Maximum gap near the Fermi level and defect formation energy for gallium interstitials

Given below: maximum gap near the Fermi level and defect formation energy of 10 gallium interstitials. All values were calculated with PBEsol, using VASP 6.6.1.

| crystal | crystal structure | defect | max. gap near the Fermi level (eV) | defect formation energy (eV) |
|---|---|---|---|---|
| GaN | wurtzite | Ga interstitial, +1% biaxial strain in the (0001) plane, cell of 37 atoms | 0.64 | 9.328 |
| GaInN2 | P-4m2 | Ga interstitial, cell of 33 atoms | 0.39 | 5.144 |
| AlGaIn2O6 | P-6m2 | Ga interstitial, cell of 31 atoms | 1.00 | 4.600 |
| ScGaIn2O6 | R3 | Ga interstitial, cell of 41 atoms | 1.54 | 4.258 |
| GaIn5N6 | P3m1 | Ga interstitial, cell of 37 atoms | 0.39 | 3.243 |
| GaP | C2/m | Ga interstitial, −1% biaxial strain in the (11-20) plane, cell of 37 atoms | 0.75 | 2.731 |
| AlGa2P3 | P3m1 | Ga interstitial, cell of 37 atoms | 1.13 | 2.559 |
| Ga3AlAs4 | R3m | Ga interstitial, cell of 33 atoms | 0.33 | 2.405 |
| Al4GaSb5 | R3m | Ga interstitial, cell of 41 atoms | 0.66 | 1.453 |
| Al5GaSb4P2 | Cm | Ga interstitial, cell of 37 atoms | 0.51 | 1.224 |

The Ga interstitial in GaN has the highest defect formation energy in the table, 9.328 eV, and the Ga interstitial in Al5GaSb4P2 the lowest, 1.224 eV. There is no clear relation between the maximum gap near the Fermi level and the defect formation energy of these crystals. Mean defect formation energy: 5.905 eV for the 3 crystals that contain nitrogen, 2.747 eV for the rest. All defects are taken as neutral. The energies refer to exchange of atoms with the pure elements.